### Calculated density of states near the Fermi level and work function for films that contain tungsten

This table covers 7 films that contain tungsten. Their density of states near the Fermi level and work function were calculated in VASP at the LDA level. Geometries were relaxed with r2SCAN before the runs reported here.

```
crystal,crystal structure,film,DOS within 0.2 eV of the Fermi level (states/eV per atom),work function (eV)
WMo2(0001),CdI2 type,10.9 Å,0.693,4.29
W2MoSi6(100),C2/m,15.6 Å,0.332,4.63
ReW3(010),Immm,4.4 Å,0.866,4.88
VWGe4(110),C2/m,6.1 Å,0.556,4.91
WMo(001),Imma,13.3 Å,0.695,4.95
AuW(110),CsCl type,18.1 Å,1.075,5.39
IrW(001),Pmma,4.8 Å,0.957,5.45
```

In this set, the work function is largest for IrW(001) (5.45 eV) and smallest for WMo2(0001) (4.29 eV). Crystals with a larger work function tend to have a higher density of states near the Fermi level as well. Compare W2MoSi6(100) and WMo2(0001): W2MoSi6(100) has the larger work function, 4.63 eV against 4.29 eV, yet its density of states near the Fermi level of 0.332 states/eV per atom is lower than the 0.693 states/eV per atom found for WMo2(0001). Compare ReW3(010) and VWGe4(110). Their work functions are close, 4.88 eV and 4.91 eV, yet their densities of states near the Fermi level are 0.866 states/eV per atom and 0.556 states/eV per atom. For the 3 crystals that contain molybdenum, the mean work function is 4.62 eV, compared with 5.16 eV for all other entries.